Effective electron mass, mean nearest-neighbour distance and formation energy for crystals that contain sodium, as calculated

The table below lists the effective electron mass, mean nearest-neighbour distance and formation energy of 16 crystals that contain sodium, all calculated with PBE+D3 in CP2K 2026.2.

| crystal | structure | electron mass (mₑ) | mean nearest-neighbour distance (Å) | formation energy (eV/atom) |
|---|---|---|---|---|
| NaTlSb2Te4 | C2/m | 0.15 | 3.12 | −0.3804 |
| BaNa3Sr2P3 | Amm2 | 0.16 | 3.02 | −0.8674 |
| NaBiSe2 | Fd-3m | 0.24 | 2.98 | −0.7680 |
| NaTlSb2Se4 | C2/m | 0.19 | 2.89 | −0.5462 |
| Na7LiSe4 | P-43m | 0.23 | 2.87 | −1.0745 |
| Na2CuAgI4 | P-42m | 0.24 | 2.76 | −0.8570 |
| Na3HI2 | P4/mmm | 0.35 | 2.75 | −0.9706 |
| NaTlSb2S4 | C2/m | 0.21 | 2.73 | −0.6056 |
| Na3Li5Se4 | P-43m | 0.26 | 2.68 | −1.1618 |
| RbNa3F4 | Pm-3m | 1.11 | 2.54 | −2.6485 |
| Na2Li2SeS3 | P3m1 | 0.42 | 2.50 | −0.9533 |
| RbNa3F4 | Imma | 1.05 | 2.44 | −2.6492 |
| Na2O | antifluorite | 0.33 | 2.39 | −1.2869 |
| NaAgF2 | R-3m | 0.55 | 2.37 | −1.8434 |
| NaBiO3 | R-3 | 0.35 | 2.19 | −1.1764 |
| NaGaH4O4 | P2/m | 0.43 | 1.21 | −1.3339 |

Crystals with a larger effective electron mass mostly have a lower formation energy. Na2Li2SeS3 and Na3Li5Se4 go against the tendency. Although the effective electron mass of Na2Li2SeS3 is larger (0.42 mₑ versus 0.26 mₑ), its formation energy is higher than that of Na3Li5Se4 (−0.9533 eV/atom versus −1.1618 eV/atom). Of all the crystals in the table, RbNa3F4 (Pm-3m) has the largest effective electron mass, 1.11 mₑ, and NaTlSb2Te4 the smallest, 0.15 mₑ.

Keep in mind that such calculations cannot show whether every one of these crystals can be made, and some are known only on paper.